### Calculated minimum direct gaps for crystals that contain iodine

For 9 crystals that contain iodine we calculated minimum direct gaps with PBEsol, using GPAW, and collected the results in the table. All structures used here come from a prior relaxation with rev-vdW-DF2. The column for mean atomic mass is taken from the formula, not from the calculations.

```
crystal           minimum direct gap (eV)  mean atomic mass (u)
Ge2SbS2I3 (Cmcm)                     0.67                    89
In2PI (P-6m2)                        0.34                    97
SeSI4 (Cmmm)                         0.67                   103
SrPbPI (R3m)                         1.56                   113
InI (Cmcm)                           1.12                   121
SrPbAsI (R3m)                        1.47                   124
SrPbSbI (R3m)                        1.31                   136
PbIBr (P3m1)                         2.27                   138
Tl2ICl (Amm2)                        1.51                   143
```

No crystal here exceeds the minimum direct gap of PbIBr, which is 2.27 eV, and none falls below that of In2PI, which is 0.34 eV. In most pairs, the crystal with the higher mean atomic mass also has the larger minimum direct gap. The tendency does not hold for SrPbSbI and SrPbPI. The mean atomic mass of SrPbSbI is higher, at 136 u against 113 u, but its minimum direct gap is smaller: 1.31 eV against 1.56 eV. The minimum direct gap drops steadily along SrPbPI 1.56 eV, SrPbAsI 1.47 eV, SrPbSbI 1.31 eV, where a single element is replaced by the next one down its group. Whether all of these crystals can be made is not something these calculations tell us, and some are known only on paper.